For 10 point defects in crystals that contain sulfur, the table gives the gap between filled and empty levels and defect formation energy as calculated with PBE+D3(BJ) in GPAW 26.7.0.

```
crystal,crystal structure,defect,gap between filled and empty levels (eV),defect formation energy (eV)
PtSnSe2S2,P2/m,"S-on-Se antisite, cell of 24 atoms",0.38,-0.17
TiS3,P2_1/m,"Ti vacancy, −1% biaxial strain in the (001) plane, cell of 31 atoms",0.00,6.76
TiSnS4,P-3m1,"H interstitial, −1.2% biaxial strain in the (0001) plane, cell of 25 atoms",0.00,0.10
HfS2,CdI2 type,"H interstitial, cell of 28 atoms",0.00,0.76
SeS,P2,"O interstitial, cell of 25 atoms",0.84,-0.58
ZrHfS4,P-3m1,"O interstitial, +1.5% biaxial strain in the (0001) plane, cell of 25 atoms",0.82,-1.25
W2Se3S,Pmn2_1,"S-on-W antisite (next to 6 Se), cell of 24 atoms",0.00,4.57
ZrTiS4,P-3m1,"S interstitial, cell of 25 atoms",0.00,1.53
BiSbTe2S,R3m,"Sb-on-Bi antisite, cell of 35 atoms",0.14,0.27
WMoSe3S,P3m1,"Mo vacancy, −2% biaxial strain in the (0001) plane, cell of 23 atoms",0.00,5.01
```

On the whole, a higher defect formation energy goes with a smaller gap between filled and empty levels. Compare the O interstitial in SeS and the O interstitial in ZrHfS4: the first has the higher defect formation energy, −0.58 eV against −1.25 eV, but its gap between filled and empty levels is larger, 0.84 eV against 0.82 eV. With 6.76 eV, the Ti vacancy in TiS3 has the highest defect formation energy of all, while the defect formation energy of the O interstitial in ZrHfS4, −1.25 eV, is the lowest in the table. Each defect is neutral, and its energy is stated for exchange of atoms with the pure elements.